**Screening of crystals that contain tellurium by band gap, elastic constant C11, Young's modulus and electronic permittivity**

This table brings together the band gap, elastic constant C11, Young's modulus and electronic permittivity of 9 crystals that contain tellurium. The numbers come from calculations with PBEsol in VASP.

| crystal | band gap (eV) | C11 (GPa) | Young's modulus (GPa) | electronic relative permittivity |
|---|---|---|---|---|
| Li3NbTe3Se (R3m) | 1.47 | 12.4 | 9.9 | 4.5 |
| KLiZnTe2 (I-4m2) | 1.51 | 56.6 | 28.9 | 6.4 |
| MgTe (wurtzite) | 2.39 | 52.5 | 30.3 | 5.6 |
| CsYTe2 (R-3m) | 1.11 | 51.1 | 43.2 | 6.9 |
| Ba3Te2Se (P-6m2) | 1.66 | 50.1 | 44.0 | 6.1 |
| MgBe3Te4 (P-43m) | 1.98 | 78.8 | 67.9 | 7.1 |
| CaTeO4 (I4_1/a) | 2.04 | 158.0 | 83.9 | 4.1 |
| GaBiTeO6 (P312) | 2.17 | 263.7 | 168.6 | 5.2 |
| MoTeO6 (P4mm) | 0.32 | 347.3 | 273.9 | 5.8 |

The highest elastic constant C11 belongs to MoTeO6 and the lowest elastic constant C11 to Li3NbTe3Se, with 347.3 GPa and 12.4 GPa respectively. The Young's modulus and the elastic constant C11 follow each other fairly well. A higher Young's modulus usually means a higher elastic constant C11. Compare Ba3Te2Se with KLiZnTe2: the Young's modulus is higher for Ba3Te2Se (44.0 GPa against 28.9 GPa), while the elastic constant C11 is lower (50.1 GPa against 56.6 GPa). The mean elastic constant C11 is 256.3 GPa among the 3 crystals that contain oxygen and 50.2 GPa among the rest. Keep in mind that PBEsol usually gives band gaps smaller than those found by measurement.